Using PBEsol in CP2K, we obtain the densities of states near the Fermi level of 6 crystals that contain germanium. The table below lists the results. Unlike the other values, the mean atomic mass follows from the formula and requires no calculation.

| crystal | structure | DOS within 0.2 eV of the Fermi level (states/eV per atom) | mean atomic mass (u) |
|---|---|---|---|
| Ti3MoSi3Ge | Pmm2 | 0.61 | 49.6 |
| Ta3Si4Ge2 | C222 | 0.37 | 88.9 |
| CoNi3SiGe | P3m1 | 0.59 | 56.0 |
| Ge3Sn | P3m1 | 0.10 | 84.1 |
| NbGe2 | P6_222 | 0.43 | 79.4 |
| ZrHfSi2Ge2 | C2 | 0.31 | 78.5 |

Where the density of states near the Fermi level is higher, the mean atomic mass is mostly lower. An exception is Ta3Si4Ge2: its density of states near the Fermi level of 0.37 states/eV per atom is higher than that of Ge3Sn (0.10 states/eV per atom), while its mean atomic mass of 88.9 u is higher than that of Ge3Sn (84.1 u). Ti3MoSi3Ge has the highest density of states near the Fermi level in the table, 0.61 states/eV per atom, and Ge3Sn has the lowest, 0.10 states/eV per atom.